This table gives calculated elastic constant C11, shear modulus, elastic constant C12 and elastic constant C44 for 17 crystals of two elements. The method is MS2, and the program is VASP 6.6.1.

| crystal | C11 (GPa) | shear modulus (GPa) | C12 (GPa) | C44 (GPa) |
|---|---|---|---|---|
| InSb (rock salt) | 124.50 | 10.5 | 24 | 0.37 |
| MgTe (wurtzite) | 57.01 | 13.3 | 31 | 11.53 |
| SnSb (rock salt) | 146.67 | 29.5 | 21 | 16.83 |
| PbSe (rock salt) | 138.88 | 30.2 | 12 | 17.53 |
| PbS (rock salt) | 150.67 | 33.1 | 17 | 19.79 |
| InSb (zinc blende) | 59.95 | 18.4 | 34 | 23.31 |
| InAs (zinc blende) | 77.80 | 22.8 | 45 | 28.35 |
| SiPb (zinc blende) | 73.83 | 26.5 | 36 | 33.04 |
| GaAs (zinc blende) | 102.66 | 37.9 | 57 | 52.96 |
| ScAl (CsCl type) | 98.78 | 47.8 | 72 | 104.34 |
| GaN (wurtzite) | 342.00 | 113.9 | 142 | 116.63 |
| AlRh (CsCl type) | 327.21 | 106.2 | 161 | 125.21 |
| AlNi (CsCl type) | 229.03 | 81.9 | 154 | 136.54 |
| TiN (rock salt) | 665.83 | 203.7 | 129 | 169.22 |
| TaC (rock salt) | 764.88 | 226.4 | 140 | 182.00 |
| HfC (rock salt) | 559.15 | 199.4 | 106 | 183.05 |
| GaN (rock salt) | 394.11 | 157.1 | 173 | 198.54 |

In general, the shear modulus is higher where the elastic constant C44 is higher, though not in every case. The tendency does not hold for InSb (zinc blende) and SnSb. The elastic constant C44 of InSb (zinc blende) is higher (23.31 GPa against 16.83 GPa), but its shear modulus is lower (18.4 GPa against 29.5 GPa). Averaged over the 3 crystals that contain nitrogen, the elastic constant C44 is 161.46 GPa. For the remaining crystals it is 66.78 GPa.